# Crystals of space group P2 and their calculated lattice parameter a, formation energy and lattice parameter b

We calculated the lattice parameter a, formation energy and lattice parameter b of 6 crystals of space group P2 with PBEsol as implemented in SIESTA, and the table that follows reports the values obtained.

```
crystal,a (Å),formation energy (eV/atom),b (Å)
InCu9Sn2,5.24,0.0897,4.69
InAg9Sn2,5.72,-0.0309,5.11
InAu9Sn2,5.69,-0.0764,5.19
Hf2TiVO8,5.45,-3.2084,5.47
Al2Ga2SbAs2P,5.77,-0.3088,5.77
Li6SbAsO8,5.06,-1.8735,5.99
```

Crystals with a higher formation energy tend to have a smaller lattice parameter b, although the trend is not strict. Not all crystals follow the trend, as Al2Ga2SbAs2P and Hf2TiVO8 show. The formation energy is higher for Al2Ga2SbAs2P (-0.3088 eV/atom versus -3.2084 eV/atom), but the lattice parameter b of Al2Ga2SbAs2P, 5.77 Å, is larger than that of Hf2TiVO8, 5.47 Å.

At the upper end of the formation energy values stands InCu9Sn2 with 0.0897 eV/atom, and at the lower end stands Hf2TiVO8 with -3.2084 eV/atom. If only the 3 crystals that contain indium are considered, the average formation energy is -0.0059 eV/atom, whereas the other crystals give an average of -1.7969 eV/atom.